## Calculated elastic constant C44, c-axis product of resistivity and mean free path, c-axis Drude plasma energy and bulk modulus for crystals of space group R-3m

The values of elastic constant C44, c-axis product of resistivity and mean free path, c-axis Drude plasma energy and bulk modulus shown here for 12 crystals of space group R-3m were obtained from calculations with PBEsol, run in VASP 6.6.1.

| crystal | C44 (GPa) | c-axis product of resistivity and mean free path (×10⁻¹⁶ Ω m²) | c-axis Drude plasma energy (eV) | bulk modulus (GPa) |
|---|---|---|---|---|
| TiMo3 | 95.1 | 5.1 | 8.1 | 235.8 |
| ZrHfN2 | 210.3 | 8.4 | 7.4 | 278.5 |
| Ta2Re3 | 151.1 | 9.2 | 6.5 | 320.2 |
| Ta2Al3Ni | 125.5 | 14.1 | 3.8 | 180.7 |
| Hf2AlN | 90.6 | 15.5 | 4.3 | 160.4 |
| LaHfN2 | 141.3 | 16.2 | 4.8 | 201.0 |
| Ti3N2 | 61.3 | 18.9 | 2.8 | 213.6 |
| Al2PN | 77.6 | 19.4 | 4.7 | 150.4 |
| ScNbC2 | 179.7 | 27.9 | 3.3 | 239.4 |
| ZrMoSi2 | 103.6 | 35.7 | 2.5 | 150.4 |
| Hf2GaC | 90.7 | 40.7 | 2.8 | 149.4 |
| Sr2N | 2.4 | 176.8 | 1.1 | 27.5 |

The highest bulk modulus in the table belongs to Ta2Re3 (320.2 GPa), the lowest to Sr2N (27.5 GPa). As a rule, though not without exceptions, the bulk modulus is lower for crystals whose c-axis product of resistivity and mean free path is larger. The comparison of ScNbC2 with Ta2Al3Ni runs against the tendency: the c-axis product of resistivity and mean free path of ScNbC2 is larger (27.9 ×10⁻¹⁶ Ω m² against 14.1 ×10⁻¹⁶ Ω m²), whereas its bulk modulus is higher (239.4 GPa against 180.7 GPa).